Calculations with PBEsol in VASP 6.6.1 provide the ionisation energy, minimum direct gap and electron affinity of the 11 films that contain germanium compiled below.

| crystal | crystal structure | film | ionisation energy (eV) | minimum direct gap (eV) | electron affinity (eV) |
|---|---|---|---|---|---|
| LiGeBO4(100) | I-4 | 4.5 Å | 7.228 | 2.320 | 5.01 |
| Mg2ZnGeO4(110) | – | 8 Å, Ge at the surface | 4.388 | 3.037 | 2.43 |
| Si3Ge2C(100) | Imm2 | 3.6 Å | 5.048 | 1.310 | 4.26 |
| TiGeO4(100) | I-4m2 | 5.6 Å | 6.780 | 2.426 | 4.51 |
| GeSb2Se4(11-20) | R-3m | 3.8 Å | 5.226 | 1.278 | 4.05 |
| Ag2GeS3(100) | Cmc2_1 | 11.7 Å | 5.599 | 1.072 | 4.53 |
| K3AuGe4(100) | Pmmn | 6.6 Å | 2.868 | 0.867 | 2.07 |
| Ge5C(100) | I-4m2 | 3.7 Å, H-capped | 4.239 | 0.533 | 3.71 |
| ZrGeO4(101) | I4_1/a | 8.8 Å | 6.170 | 3.375 | 2.84 |
| SiGe(11-20) | wurtzite | 3.9 Å, H-capped | 5.520 | 3.135 | 2.62 |
| SiGe2Sn(110) | I-42d | 8.2 Å, H-capped | 4.528 | 1.100 | 3.47 |

The data show a tendency for the electron affinity to be larger in crystals whose ionisation energy is higher. ZrGeO4(101) and Si3Ge2C(100) depart from this tendency. ZrGeO4(101) has the higher ionisation energy (6.170 eV against 5.048 eV), yet its electron affinity (2.84 eV) is smaller than that of Si3Ge2C(100) (4.26 eV). Ag2GeS3(100) and SiGe(11-20) have nearly the same ionisation energy (5.599 eV and 5.520 eV), but their electron affinity differs clearly: 4.53 eV against 2.62 eV. The electron affinity ranges from 2.07 eV for K3AuGe4(100) to 5.01 eV for LiGeBO4(100).